## Computed distance to the site's neighbours and change in volume per atom for erbium-doped crystals

Listed below are 8 erbium-doped crystals together with their distance to the site's neighbours and change in volume per atom. These values were obtained from calculations with PET-OMat-S performed in UPET.

```
crystal    crystal structure                                                             defect  mean distance to neighbours (Å)  change in volume (%)
Al3InO6                   R3                                         Er-doped, cell of 40 atoms                            2.250                  0.30
Sc2AlInO6                 R3                                         Er-doped, cell of 40 atoms                            2.249                  1.07
ZnSnP2                 I-42d                                         Er-doped, cell of 32 atoms                            2.653                  1.17
GaAs                   I-4m2  Er-doped, +3% biaxial strain in the (001) plane, cell of 32 atoms                            2.732                  1.54
HfSnO4               P-42_1m                                         Er-doped, cell of 24 atoms                            2.219                  2.54
TiSi3O8                 P2/m                                         Er-doped, cell of 48 atoms                            2.139                  2.75
IrO2                P4_2/mnm                                         Er-doped, cell of 24 atoms                            2.155                  3.89
SiO2                  P3_221                                         Er-doped, cell of 27 atoms                            2.101                  7.62
```

Among these crystals, Er-doped SiO2 had the smallest distance to the site's neighbours (2.101 Å) and Er-doped GaAs the largest (2.732 Å). The distance to the site's neighbours and the change in volume per atom tended to move in opposite directions: where the distance to the site's neighbours was larger, the change in volume per atom was usually smaller. An exception to this tendency was Er-doped GaAs: its distance to the site's neighbours was larger than that of Er-doped Al3InO6 (2.732 Å against 2.250 Å), yet its change in volume per atom was larger (1.54 % against 0.30 %).